The table below lists the volume per atom and net spin moment per atom of 11 crystals of space group P4/mmm, all calculated with PBE in VASP 6.6.1.

```
crystal      volume per atom (Å³)  net moment per atom (μB)
NiCuO2                       9.38                     0.000
CrFe2CoNi8                  11.07                     1.004
MnGa2Ni9                    11.33                     0.446
Fe7Ni                       11.56                     2.229
Ti5Ni15B                    11.63                     0.026
Cr2Al3Ru2B2                 11.74                     0.000
Ba2FeNiO6                   12.57                     0.515
Mn2Cu19Rh7                  12.76                     0.000
Mn5Pt2Re                    13.11                     0.392
Cr5Pd15C                    14.80                     0.788
K2ReCl2F4                   22.37                     0.390
```

No clear relation between net spin moment per atom and volume per atom appears in this table. Taken on their own, the 6 crystals that contain nickel give a mean volume per atom of 11.26 Å³, against 14.96 Å³ for the rest. Among these crystals, the largest volume per atom belongs to K2ReCl2F4 (22.37 Å³) and the smallest volume per atom to NiCuO2 (9.38 Å³).